Calculations with PET-OMat-S in UPET supply the elastic constant C12 and minimum optical phonon frequency of the 12 crystals of space group I4mm gathered in the following table.

```
crystal    C12 (GPa)  min. optical phonon at Γ (cm⁻¹)
Nb3ZnNi        133.8                               93
LaZnNi2Si       54.0                               50
HfTaWC3        222.7                              104
LaInRh2Bi       72.2                               46
CoIrRuSi6      112.6                               97
MoSiGe         112.5                              187
ZrHfGa6         57.5                               66
GaCuSn          51.3                               27
Co3NiRu        215.1                              142
LaGa3Rh         45.4                               54
Zr3Hf2CN4      179.2                               98
ZrHfZn6         48.9                               66
```

- As a rule, the elastic constant C12 tends to be higher where the minimum optical phonon frequency is higher.
- An exception appears with ZrHfZn6 and LaInRh2Bi. Although ZrHfZn6 has the higher minimum optical phonon frequency (66 cm⁻¹ against 46 cm⁻¹), its elastic constant C12 of 48.9 GPa is lower than the 72.2 GPa of LaInRh2Bi.
- With 187 cm⁻¹, MoSiGe has the highest minimum optical phonon frequency in the table, and GaCuSn has the lowest, at 27 cm⁻¹.
- The 3 crystals that contain gallium have a mean minimum optical phonon frequency of 49 cm⁻¹, the others one of 98 cm⁻¹.